Crystals that contain zirconium, calculated density and mean nearest-neighbour distance

Below are calculated values of the density and mean nearest-neighbour distance for 14 crystals that contain zirconium. The method throughout was PBEsol, run in GPAW 26.7.0. The column of mean atomic mass comes from the chemical formula, not from the calculations.

| crystal | mean atomic mass (u) | density (g/cm³) | mean nearest-neighbour distance (Å) |
|---|---|---|---|
| Zr2TiSi3O12 (P2) | 28.1 | 2.944 | 1.6967 |
| ZrHfTiGeO8 (Pm) | 43.2 | 6.366 | 1.9693 |
| ZrHf2TiO8 (C222) | 52.0 | 6.459 | 2.0074 |
| Lu2Zr2O7 (Fd-3m) | 58.6 | 7.739 | 2.1131 |
| Ba3ZrHf2O9 (P-3m1) | 66.9 | 7.654 | 2.2579 |
| Ba2ZrHfO6 (P4/mmm) | 64.0 | 7.311 | 2.2587 |
| Zr3HfN4 (P-3m1) | 63.5 | 9.051 | 2.2652 |
| Sr2ZrHfN4 (C2/m) | 62.6 | 7.356 | 2.3395 |
| ZrTiSi4 (Amm2) | 41.9 | 4.590 | 2.5289 |
| ZrCu (Cmcm) | 77.4 | 7.597 | 2.6186 |
| Zr5W3Si6Ge2 (Pmm2) | 82.6 | 8.176 | 2.6272 |
| ZrGe (Pnma) | 81.9 | 7.430 | 2.6781 |
| ZrHfSi2 (Pmmm) | 81.5 | 7.816 | 2.7220 |
| Zr6NiTe2 (P-62m) | 95.7 | 7.756 | 2.7882 |

Density and mean atomic mass broadly go together here: a higher density usually comes with a higher mean atomic mass. It does not hold for Zr3HfN4 against ZrGe: density 9.051 g/cm³ against 7.430 g/cm³, but mean atomic mass 63.5 u against 81.9 u, so the mean atomic mass of Zr3HfN4 is lower. Although the atoms of ZrGe are heavier than those of Zr3HfN4, ZrGe comes out less dense. The reason is volume per atom: 18.31 Å³ against 11.65 Å³. Lu2Zr2O7 and Ba2ZrHfO6 are a further exception: Lu2Zr2O7 has the higher density (7.739 g/cm³ against 7.311 g/cm³), yet its mean atomic mass is lower, at 58.6 u against 64.0 u. Why is Ba2ZrHfO6 less dense than Lu2Zr2O7 when its atoms are heavier? Its volume per atom is 14.54 Å³, against 12.57 Å³, and that more than cancels the extra mass. Although the density of Ba3ZrHf2O9 (7.654 g/cm³) is close to that of Zr6NiTe2 (7.756 g/cm³), the mean atomic mass is quite different, 66.9 u for Ba3ZrHf2O9 and 95.7 u for Zr6NiTe2. Of the crystals listed, Zr3HfN4 has the highest density, at 9.051 g/cm³, whilst Zr2TiSi3O12 has the lowest, at 2.944 g/cm³.